For 12 point defects in crystals that contain carbon, the distance to the site's neighbours and change in volume per atom were calculated with GFN1-xTB using tblite. The results are collected in the following table.

```
crystal     crystal structure                                           defect  mean distance to neighbours (Å)  change in volume (%)
C                    P6_3/mmc                                          6.25% N                             1.40                 -1.18
GeC7                    P-43m                        B-doped, cell of 64 atoms                             1.62                 -2.56
Si4SnC5                   R3m                        B-doped, cell of 40 atoms                             1.97                  1.10
Ge3C5                   P-43m                       As-doped, cell of 64 atoms                             2.02                  0.06
Si5Ge3SnC3               P3m1                                         6.67% Al                             2.03                 -0.21
Si5SnC6                  P3m1                       Ga-doped, cell of 36 atoms                             2.07                  0.99
Ti7CN6                   R-3m                                          5.56% O                             2.17                  0.47
Ti2C                     R-3m                        B-doped, cell of 36 atoms                             2.18                  0.56
Ti5C2N3                I4/mmm                                           20% Hf                             2.18                  3.26
Ti8C5                    R-3m                       Sc-doped, cell of 26 atoms                             2.32                 -0.04
Ti6CN5                   C2/m                        P-doped, cell of 24 atoms                             2.33                  5.55
Ti4C3                    C2/m  25% Pb, +3% biaxial strain in the (10-10) plane                             2.35                  7.90
```

At the two ends of the range in distance to the site's neighbours are C with 6.25% N, with 1.40 Å, and Ti4C3 with 25% Pb, with 2.35 Å. In general, the change in volume per atom is larger where the distance to the site's neighbours is larger, with some exceptions. One departure from the trend concerns Sc-doped Ti8C5 and B-doped Si4SnC5. With a distance to the site's neighbours of 2.32 Å, Sc-doped Ti8C5 lies above B-doped Si4SnC5 at 1.97 Å, but its change in volume per atom, -0.04 %, is smaller than that of B-doped Si4SnC5, 1.10 %. Averaged over the 6 crystals that contain titanium, the distance to the site's neighbours is 2.25 Å. For the others, the average is 1.85 Å. Sc-doped Ti8C5 and P-doped Ti6CN5 differ little in distance to the site's neighbours, with 2.32 Å and 2.33 Å respectively, but considerably in change in volume per atom, with -0.04 % and 5.55 %.